Computed values of mean nearest-neighbour distance and surface energy for films that contain silicon

The table lists the mean nearest-neighbour distance and surface energy of 13 films that contain silicon, all calculated with rigid-ion Morse in LAMMPS 22 Jul 2025.

| crystal | crystal structure | film | mean nearest-neighbour distance (Å) | surface energy (J/m²) |
|---|---|---|---|---|
| Li2SiO3(110) | Cmc2_1 | 9.3 Å | 1.698 | 0.99 |
| Sc2Si2O7(110) | C2/m | 10.3 Å | 1.691 | 1.15 |
| MgSiO3(100) | C2/m | 15.6 Å | 1.757 | 1.23 |
| SiO2(110) | C222_1 | 4.3 Å | 1.589 | 1.31 |
| TiSiO4(001) | P2/c | 8.9 Å | 1.760 | 1.38 |
| Zn2SiO4(010) | Pbam | 14.0 Å | 1.844 | 1.62 |
| ZrSiO4(001) | I4_1/a | 10.6 Å | 1.718 | 1.73 |
| ZrSiGe2O8(100) | Cmmm | 9.3 Å | 1.815 | 1.87 |
| Si3GeO8(010) | Immm | 9.0 Å | 1.734 | 1.96 |
| SnSiO4(010) | Cmmm | 9.7 Å | 1.834 | 2.02 |
| ZrSi3O8(100) | Cmmm | 9.1 Å | 1.745 | 2.02 |
| Al2SiGeO7(010) | Cm | 7.8 Å | 1.696 | 2.41 |
| Al4SiO8(001) | C2/m | 22.3 Å | 1.726 | 2.61 |

No crystal in the table had a surface energy above that of Al4SiO8(001), which was 2.61 J/m², or below that of Li2SiO3(110), which was 0.99 J/m². The mean nearest-neighbour distances did not follow the surface energies in any clear way. The 3 crystals that contain germanium had a mean surface energy of 2.08 J/m², the others one of 1.61 J/m².